**Computed shear modulus, bulk modulus and mean nearest-neighbour distance of crystals of space group P1**

For 13 crystals of space group P1, the shear modulus, bulk modulus and mean nearest-neighbour distance were computed with SevenNet-0 in SevenNet 0.13.0. The table shows them.

\begin{tabular}{lrrr}
\hline
crystal & shear modulus (GPa) & bulk modulus (GPa) & mean nearest-neighbour distance (Å) \\
\hline
Cs4GaB3Se12 & 3.37 & 9.53 & 2.454 \\
AlIn3Bi2P2 & 12.00 & 40.21 & 2.610 \\
Sr3CaIn2Pd4 & 13.13 & 48.00 & 2.924 \\
SrCa3In2Pd4 & 14.49 & 53.98 & 2.878 \\
MgZn2CdO4 & 28.75 & 106.15 & 2.011 \\
Al4B4Sb2As5P & 30.83 & 82.71 & 2.205 \\
ZrSi2GeN4O2 & 42.98 & 95.37 & 1.743 \\
KNaGa2O4 & 48.86 & 113.83 & 2.143 \\
SiGe3N4O2 & 59.98 & 83.76 & 1.744 \\
Hf2TiNbO8 & 74.59 & 153.55 & 2.042 \\
SiGe4SnN8 & 78.98 & 171.46 & 1.832 \\
ScNb2VB4 & 79.01 & 203.75 & 2.094 \\
ZrHf3O8 & 87.10 & 166.84 & 2.089 \\
\hline
\end{tabular}

Crystals with a higher bulk modulus mostly have a higher shear modulus as well, though not without exceptions. MgZn2CdO4 and SiGe3N4O2 go against this. The bulk modulus of MgZn2CdO4 is higher (106.15 GPa against 83.76 GPa), but its shear modulus is lower (28.75 GPa against 59.98 GPa). Of the crystals, 3 contain indium. Their mean shear modulus is 13.21 GPa, that of the others 53.45 GPa. Of the crystals in the table, ZrHf3O8 has the highest shear modulus, 87.10 GPa, and Cs4GaB3Se12 the lowest shear modulus, 3.37 GPa. Calculations of this kind do not show whether all of these crystals can be made, and some of them exist only on paper.